### Table of formation energy, mean nearest-neighbour distance and density of states near the Fermi level for crystals of space group I4/mmm

The table below lists the formation energy, mean nearest-neighbour distance and density of states near the Fermi level of 7 crystals of space group I4/mmm, calculated with r2SCAN in VASP.

| crystal | formation energy (eV/atom) | mean nearest-neighbour distance (Å) | DOS within 0.2 eV of the Fermi level (states/eV per atom) |
|---|---|---|---|
| TiGa5Cu2 | -0.183 | 2.62 | 0.26 |
| ZrCo2Si2 | -0.769 | 2.36 | 0.44 |
| TaW2N3 | -0.346 | 2.13 | 0.51 |
| WMo2 | -0.004 | 2.74 | 0.51 |
| LaCd4 | -0.302 | 2.94 | 0.71 |
| TaNb2P3 | -0.632 | 2.49 | 0.74 |
| Pt5Ir4 | 0.088 | 2.74 | 1.41 |

On the whole, the formation energy rises with the mean nearest-neighbour distance: where the mean nearest-neighbour distance is larger, the formation energy is mostly higher too. Not every pair fits. Take LaCd4 (mean nearest-neighbour distance 2.94 Å, formation energy -0.302 eV/atom) and WMo2 (mean nearest-neighbour distance 2.74 Å, formation energy -0.004 eV/atom): LaCd4 has the larger mean nearest-neighbour distance, yet its formation energy is lower. The highest formation energy in the table belongs to Pt5Ir4 and the lowest formation energy to ZrCo2Si2.